Below are the change in volume per atom and distance to the site's neighbours of 18 point defects in crystals that contain phosphorus. They were calculated with PET-MAD-S 1.6+D3(BJ). The program was UPET.

```
crystal      crystal structure                                                                 defect  change in volume (%)  mean distance to neighbours (Å)
Cu3PSe4                 Pmn2_1                                             Cd-doped, cell of 32 atoms                   2.3                            2.638
In3SbAsP                    Pm                                                               16.7% Cd                  -0.9                            2.611
ZrPCl                     P3m1    S-doped, +0.8% biaxial strain in the (0001) plane, cell of 27 atoms                  -1.0                            2.581
GaInP2                     R3m                                              S-doped, cell of 28 atoms                   0.6                            2.566
In3CuP2Te2               P-4m2                                             Ge-doped, cell of 32 atoms                   0.7                            2.557
AlP                zinc blende                                             Se-doped, cell of 54 atoms                   0.4                            2.501
Ga2In2AsP3                Pmm2                                                               16.7% Ge                   1.6                            2.498
AlInAsP                    R3m   Mg-doped, −1.5% biaxial strain in the (0001) plane, cell of 28 atoms                  -0.1                            2.497
Ga5AsP4                     Cm                                             Mg-doped, cell of 30 atoms                   1.4                            2.470
AlGaSbP             I2_12_12_1                                                               12.5% Ge                   0.8                            2.419
ZnGeP2                   I-42d                                             As-doped, cell of 32 atoms                   0.8                            2.407
AlGa4As2P3                Imm2                                                               12.5% Ge                   0.3                            2.383
Au2P3                     C2/m                                                               8.33% As                   1.4                            2.353
Ga2In2AsPN2                 Pm                                             Si-doped, cell of 24 atoms                   5.1                            2.339
GaP                       R-3m  Si-doped, +0.75% biaxial strain in the (0001) plane, cell of 28 atoms                   0.0                            2.331
Ga5As3P2                   R3m                                              C-doped, cell of 40 atoms                  -2.4                            2.051
Ga2AsP                      Pm                                              C-doped, cell of 24 atoms                  -4.9                            2.040
B6AsP5                      Cm                                                                 20% Si                   1.6                            2.031
```

The largest change in volume per atom belongs to Si-doped Ga2In2AsPN2. The smallest change in volume per atom belongs to C-doped Ga2AsP. In this table, the distance to the site's neighbours and the change in volume per atom show no clear relation. C-doped Ga2AsP and B6AsP5 with 20% Si have nearly the same distance to the site's neighbours, 2.040 Å and 2.031 Å. Their change in volume per atom differs clearly, with -4.9 % against 1.6 %.